For 9 crystals that contain gallium, I calculated the mean nearest-neighbour distance and effective hole mass with PBEsol in VASP, and the results are in the table below.

| crystal | mean nearest-neighbour distance (Å) | hole mass (mₑ) |
|---|---|---|
| Ga3AlAs4 (Pm) | 2.4495 | 0.1 |
| Al3Ga3Sb2As2P2 (Pc) | 2.4388 | 0.2 |
| AlGa2P3 (Cc) | 2.3573 | 0.3 |
| Ga7As2P3N2 (Cm) | 2.1898 | 0.1 |
| Sc2Al2GaN5 (C2/m) | 2.0824 | 0.5 |
| ScGa3In2N6 (P3m1) | 1.9903 | 0.5 |
| YAl2GaN4 (P-42m) | 1.9700 | 1.6 |
| AlGa4InN6 (Cm) | 1.9409 | 0.5 |
| Al2GaInN4 (Cm) | 1.9285 | 0.6 |

In terms of mean nearest-neighbour distance, the range runs from 1.9285 Å for Al2GaInN4 up to 2.4495 Å for Ga3AlAs4. Crystals with a larger effective hole mass mostly have a smaller mean nearest-neighbour distance, though not in every case. Compare Al3Ga3Sb2As2P2 with Ga7As2P3N2. The effective hole mass of Al3Ga3Sb2As2P2 is larger (0.2 mₑ against 0.1 mₑ), and still its mean nearest-neighbour distance of 2.4388 Å is larger than that of Ga7As2P3N2, which is 2.1898 Å.